**Distance to the site's neighbours and change in volume per atom of point defects in crystals that contain tellurium**

The table lists the distance to the site's neighbours and change in volume per atom of 16 point defects in crystals that contain tellurium, calculated with MACE-MPA-0 in MACE 0.3.16.

```
crystal     crystal structure                                                              defect  mean distance to neighbours (Å)  change in volume (%)
CdHg3Te4                P-43m                                                              25% As                            2.668                -6.026
GeTe                      R3m                                          Rh-doped, cell of 32 atoms                            2.833                -2.825
Li3SbTe4                P-43m                                           P-doped, cell of 32 atoms                            2.529                -2.386
CdHg2Te3                 P3m1                                          As-doped, cell of 24 atoms                            2.639                -2.299
Pb5Te4Se               I4/mmm                                                              20% Sb                            3.178                -1.847
BeTe              zinc blende                                           S-doped, cell of 54 atoms                            2.274                -1.463
Ca3TeC                  Pm-3m                                                            12.5% As                            3.472                -1.365
Cd2TeS                   P3m1  Mn-doped, +3% biaxial strain in the (0001) plane, cell of 36 atoms                            2.601                -0.416
Sr2CuTeO6                I4/m                                                             8.33% N                            1.959                -0.407
KFeTe2                   C2/c   Co-doped, +3% biaxial strain in the (010) plane, cell of 32 atoms                            2.496                -0.301
Na2Ag2TeSe               P4mm                                          As-doped, cell of 24 atoms                            2.983                 0.044
Cd5Te4Se                   Cm                                          Sb-doped, cell of 30 atoms                            2.797                 0.104
Na6MnTe4               P6_3mc                                                            12.5% Sb                            2.606                 0.183
ZnCdTeSe                 Pmm2                                                            12.5% In                            2.760                 0.221
MgMnTe2                 P-4m2                                          In-doped, cell of 32 atoms                            2.894                 0.408
Sn2PbTeSe2               P2_1                                          Au-doped, cell of 24 atoms                            3.142                 1.138
```

The distance to the site's neighbours does not follow the change in volume per atom in any clear way here. The change in volume per atom ranges from -6.026 % for CdHg3Te4 with 25% As to 1.138 % for Au-doped Sn2PbTeSe2.